**Band gap and mean nearest-neighbour distance of crystals of space group C2/m that contain silicon**

We ran PBEsol calculations in SIESTA for 13 crystals of space group C2/m that contain silicon. The table gives the resulting band gap and mean nearest-neighbour distance for each of them.

| crystal | band gap (eV) | mean nearest-neighbour distance (Å) |
|---|---|---|
| NbW2Si4Ge2 | 0.00 | 2.6262 |
| La4SiO8 | 2.58 | 2.1303 |
| Y2Si2O7 | 4.83 | 1.7486 |
| Si | 0.17 | 2.3459 |
| Zn2Si2Te3S3 | 0.00 | 2.4413 |
| MgSiO3 | 4.40 | 1.7093 |
| Lu2Si2O7 | 4.63 | 1.7410 |
| Si5C | 0.00 | 2.0747 |
| Si4Ge | 0.50 | 2.3719 |
| VW2Si4Ge2 | 0.00 | 2.5842 |
| La2Si2O7 | 4.55 | 1.7818 |
| Sc2Si2O7 | 4.35 | 1.7187 |
| W2MoSi4Ge2 | 0.00 | 2.6026 |

Crystals with a larger band gap mostly have a smaller mean nearest-neighbour distance. Y2Si2O7 and MgSiO3 go against this tendency. With a band gap of 4.83 eV, Y2Si2O7 is above MgSiO3 (4.40 eV), while the mean nearest-neighbour distance of Y2Si2O7, 1.7486 Å, is larger than that of MgSiO3, 1.7093 Å. The 6 crystals that contain oxygen have a mean band gap of 4.22 eV, while the others average 0.10 eV. Stepping down the group in Sc2Si2O7 4.35 eV, Y2Si2O7 4.83 eV, La2Si2O7 4.55 eV, the band gap goes up at some steps and down at others.